Using VASP 6.6.1 with PBEsol, the work function, surface energy and mean nearest-neighbour distance were calculated for 10 films that contain cobalt, and the table below presents them side by side.

\begin{tabular}{lrrrrr}
\hline
crystal & crystal structure & film & work function (eV) & surface energy (J/m²) & mean nearest-neighbour distance (Å) \\
\hline
CoB(001) & Pnma & 3.9 Å & 5.3 & 3.50 & 1.858 \\
CoNiB2(010) & Amm2 & 8.6 Å & 5.0 & 3.13 & 1.914 \\
TaCo3(111) & Cu3Au type & 10.5 Å & 5.0 & 3.08 & 2.488 \\
AlCoRu(100) & I4mm & 7.1 Å & 4.4 & 2.81 & 2.443 \\
Fe2CoNi(100) & Pmma & 3.5 Å & 4.7 & 2.75 & 2.391 \\
Co3Pd2(001) & C2/m & 12.3 Å & 4.6 & 2.30 & 2.459 \\
Al4CoPtRu2(110) & P4/mmm & 6.3 Å & 4.9 & 2.21 & 2.509 \\
Al2CoNi(100) & Pmma & 6.1 Å & 4.9 & 2.00 & 2.414 \\
CoCuSi2(100) & Pmn2\_1 & 5.1 Å & 4.6 & 1.95 & 2.237 \\
InCo2Sb(100) & C2/m & 6.0 Å & 4.3 & 1.43 & 2.488 \\
\hline
\end{tabular}

Crystals with a higher surface energy tend to have a larger work function as well, although this is a tendency rather than a strict rule. Compare AlCoRu(100) with Al2CoNi(100): AlCoRu(100) has the higher surface energy, 2.81 J/m² against 2.00 J/m², while its work function of 4.4 eV is smaller than the 4.9 eV of Al2CoNi(100). CoB(001) stands out with a work function of 5.3 eV, the largest in the table, while the work function of InCo2Sb(100), at 4.3 eV, is the smallest.